# Band gaps across crystals that contain oxygen

I ran 15 crystals that contain oxygen through VASP at the r2SCAN level. The table gives their band gaps. The structures were relaxed with PBE before these calculations. I didn't calculate the mean atomic mass. It's taken from the formula of each crystal.

| crystal | structure | mean atomic mass (u) | band gap (eV) |
|---|---|---|---|
| GeSn3O8 | Pmm2 | 46.4 | 1.189 |
| Fe3O4 | Fd-3m | 33.1 | 0.000 |
| Mg2ZnCdO4 | Pm | 36.3 | 1.640 |
| ZnCuSO | Pmmm | 44.2 | 0.000 |
| HfIn2CdO6 | P-6m2 | 61.7 | 0.000 |
| CrCd2O4 | I4/mmm | 48.7 | 0.000 |
| Mn3O2F4 | Pmn2_1 | 30.3 | 0.000 |
| ScTaO4 | P2/c | 48.3 | 4.553 |
| NaHO | Cmcm | 13.3 | 3.418 |
| La3ScO6 | R-3 | 55.8 | 4.490 |
| Hf2TiSiO8 | Cmm2 | 46.7 | 2.492 |
| CaOsSeO2 | P4/mmm | 68.3 | 0.000 |
| SrZr2PbO6 | Cm | 57.3 | 3.976 |
| LuYAl2O6 | P4/mmm | 41.4 | 3.494 |
| Pt3RhO8 | P2/m | 68.0 | 0.000 |

In this set, mean atomic mass and band gap look unrelated.